### Crystals of space group Fmm2 that contain antimony: volume per atom and band gap

The volume per atom and band gap of 8 crystals of space group Fmm2 that contain antimony were calculated with PBEsol, using VASP 6.6.1, and are collected in the table.

\begin{tabular}{lrr}
\hline
crystal & volume per atom (Å³) & band gap (eV) \\
\hline
Au12Sn3Sb & 18.531 & 0.0 \\
Al2Ga2SbAs2P & 23.504 & 0.7 \\
Ca12BiSb3P2O3 & 23.973 & 0.9 \\
Ga2In2SbP3 & 24.585 & 0.3 \\
Ga3InSb2P2 & 25.399 & 0.0 \\
Al3InSb2P2 & 25.709 & 0.4 \\
Al2In2SbAs3 & 26.893 & 0.4 \\
Al2GaInSb2As2 & 27.088 & 0.2 \\
\hline
\end{tabular}

No consistent trend connects the volume per atom with the band gap in the table. Ga3InSb2P2 (25.399 Å³) and Al3InSb2P2 (25.709 Å³) are close in volume per atom. Their band gaps, 0.0 eV and 0.4 eV, are not.